The table below lists maximum zone-centre phonon frequency without LO shift, lattice parameter a, minimum optical phonon frequency and Fermi velocity for 10 crystals of the Cu3Au type, all calculated with WC in SIESTA.

```
crystal  max. phonon at Γ, no LO shift (cm⁻¹)   a (Å)  min. optical phonon at Γ (cm⁻¹)  mean Fermi velocity (×10⁵ m/s)
GaFe3                                     294  3.6175                              188                             2.8
TiPd3                                     228  3.8707                              153                             2.5
Ni3Si                                     330  3.4747                              201                             1.6
Ag3Bi                                     140  4.3089                               76                            11.0
TiAl3                                     355  3.9600                              262                             5.2
InAg3                                     167  4.1746                              102                            12.2
Ag3Au                                     188  4.0635                              113                            11.1
Ni3Ge                                     271  3.5389                              140                             1.6
Li3Ti                                     402  4.1243                              187                             1.2
AuPt3                                     198  3.9727                              125                             4.1
```

The largest lattice parameter a in the table belongs to Ag3Bi, at 4.3089 Å, and the smallest to Ni3Si, at 3.4747 Å. Sorting by lattice parameter a mostly sorts by minimum optical phonon frequency in reverse: crystals with a larger lattice parameter a generally show a lower minimum optical phonon frequency. Compare TiAl3 with Ni3Ge: TiAl3 has the larger lattice parameter a, 3.9600 Å against 3.5389 Å, and still its minimum optical phonon frequency is higher, 262 cm⁻¹ against 140 cm⁻¹. For lattice parameter a, the mean is 4.1823 Å across the 3 crystals that contain silver and 3.7941 Å across the others.